Listed below are 6 films that contain magnesium, each with its surface energy and band gap as calculated with HSE06 in the unnamed plane-wave code.

\begin{tabular}{lrrrr}
\hline
crystal & crystal structure & film & surface energy (J/m²) & band gap (eV) \\
\hline
Mg2Cd3Te3Se2(010) & Cm & 4.5 Å & 0.259 & 3.2 \\
Mg2C(111) & antifluorite & 18.8 Å & 0.952 & 1.5 \\
Mg2CdSeS2(010) & Cmc2\_1 & 3.6 Å & 0.364 & 4.0 \\
MgHgS2(010) & Cm & 4.1 Å & 0.324 & 3.1 \\
Mg2InCuS4(100) & I-42m & 5.6 Å & 1.034 & 2.1 \\
Mg2ZnCdSe4(100) & I-42m & 14.8 Å & 1.065 & 1.5 \\
\hline
\end{tabular}

As a rule, the surface energy tends to be lower where the band gap is larger. For Mg2CdSeS2(010), the band gap of 4.0 eV exceeds the 3.2 eV of Mg2Cd3Te3Se2(010), yet its surface energy is higher, 0.364 J/m² against 0.259 J/m², contrary to the trend. The 3 crystals that contain sulfur have a mean band gap of 3.1 eV, the others one of 2.1 eV.